Calculations with PBE in VASP 6.6.1 gave the volume per atom and net spin moment per atom outside the frozen 4f shells of the 12 crystals that contain iron shown below. The mean atomic mass follows directly from each formula and is not a calculated quantity.

```
crystal               volume per atom (Å³)  mean atomic mass (u)  net moment per atom, without frozen 4f (μB)
Sm10Cd3Fe (P6_3/mmc)                  29.5                135.48                                         0.00
PrFe4Sb12 (Im-3)                      22.8                107.38                                         0.06
Er2Fe2CoSn5 (Ibam)                    20.4                109.87                                         0.26
Tm3FeSi3 (C2/m)                       18.9                 92.41                                         0.00
ErFeGe (Pmc2_1)                       18.1                 98.58                                         0.00
TbFe6Sn6 (Cmcm)                       17.6                 92.79                                         1.00
Er2Fe2CoCu (Amm2)                     15.7                 94.78                                         0.67
DyFe4Si2 (Pmn2_1)                     13.5                 63.15                                         0.00
TbErTi2Fe22 (Cm)                      12.9                 63.48                                         1.62
TmFe6Si6 (Cmcm)                       12.5                 51.73                                         0.52
Tm2FeC4 (Ibam)                        12.4                 63.11                                         0.00
TmMn12Fe (Fm-3c)                      12.2                 63.15                                         0.00
```

At the two ends of the range in volume per atom stand Sm10Cd3Fe, with 29.5 Å³, and TmMn12Fe, with 12.2 Å³. Where the volume per atom is larger, the mean atomic mass is mostly higher too. The trend does not hold for Tm3FeSi3 against Er2Fe2CoCu. Although Tm3FeSi3 has a larger volume per atom, 18.9 Å³ compared with 15.7 Å³, its mean atomic mass of 92.41 u is lower than the 94.78 u of Er2Fe2CoCu. For the 4 entries that contain thulium, the mean volume per atom comes to 14.0 Å³. For the rest it is 18.8 Å³.